## Calculated volume per atom and effective hole mass of crystals of four elements

The following table contains calculated values of the volume per atom and effective hole mass for 16 crystals of four elements. The calculations were performed in VASP 6.6.1 with PBEsol.

```
crystal              volume per atom (Å³)  hole mass (mₑ)
K4BiPCl12 (R-3m)                     27.9            1.98
Tl2Ag2SnS4 (Ibam)                    23.9            0.87
Zn3CdSe2S2 (R3m)                     22.2            0.26
Al2GaAs2P (P1)                       22.0            0.22
LaScB2S6 (R-3)                       21.4            0.66
ScGaAsN (P3m1)                       17.9            0.21
MgBe3Se2S2 (R3m)                     17.5            0.56
YTlGe2N4 (I-4)                       14.2            0.96
BaCaC2O6 (R-3m)                      13.9            2.14
LuGa2BiO6 (P-3m1)                    12.5            1.47
Sc2GaBiN4 (C2/m)                     12.2            0.48
Ti2SiPb3O9 (P4/mmm)                  11.5            0.40
YV2InO8 (I-4)                        11.3            2.24
Sc3Al2BN6 (Amm2)                     11.1            0.39
Lu2ScAlO6 (P4/mmm)                   11.0            0.83
Al2SiSnO6 (R3)                        9.9            1.72
```

At 27.9 Å³, the volume per atom of K4BiPCl12 is the largest in this set. That of Al2SiSnO6, at 9.9 Å³, is the smallest. Within this set of crystals, the volume per atom shows no evident dependence on the effective hole mass.

Calculations of this kind do not establish whether all of these crystals can be made, and some of them exist only on paper.